**The mean nearest-neighbour distance and density of crystals that contain nickel**

Calculations with PBEsol in VASP 6.6.1 gave the mean nearest-neighbour distance and density of 8 crystals that contain nickel. These values are collected in the table. Mean atomic mass depends only on the formula. It is not a result of the calculations.

```
crystal      structure  mean nearest-neighbour distance (Å)  density (g/cm³)  mean atomic mass (u)
NiPdSiGe        Pmc2_1                                 2.36              8.0                    66
La3Ni4Si4         Immm                                 2.54              6.4                    69
Fe2CoNi2Pt3       Fmm2                                 2.57             14.4                   109
La4Ni3O8        I4/mmm                                 2.13              7.2                    57
Mg3NiSi2O8      Pmc2_1                                 1.76              3.7                    23
La11In9Ni4        Cmmm                                 2.99              7.5                   117
HfCoNiSi2       P4/nmm                                 2.35              8.9                    70
Ba3SrNi4O8        Imm2                                 2.06              6.0                    54
```

In mean nearest-neighbour distance, La11In9Ni4 leads the table with 2.99 Å. Mg3NiSi2O8 comes last with 1.76 Å. The mean atomic mass tends to follow the mean nearest-neighbour distance. It is mostly higher where the mean nearest-neighbour distance is larger. Check NiPdSiGe and HfCoNiSi2 for yourself. NiPdSiGe has the larger mean nearest-neighbour distance (2.36 Å, against 2.35 Å for HfCoNiSi2), yet its mean atomic mass (66 u) is lower than that of HfCoNiSi2 (70 u). La3Ni4Si4 and Fe2CoNi2Pt3 have nearly the same mean nearest-neighbour distance, 2.54 Å and 2.57 Å. Their mean atomic mass differs clearly, 69 u against 109 u.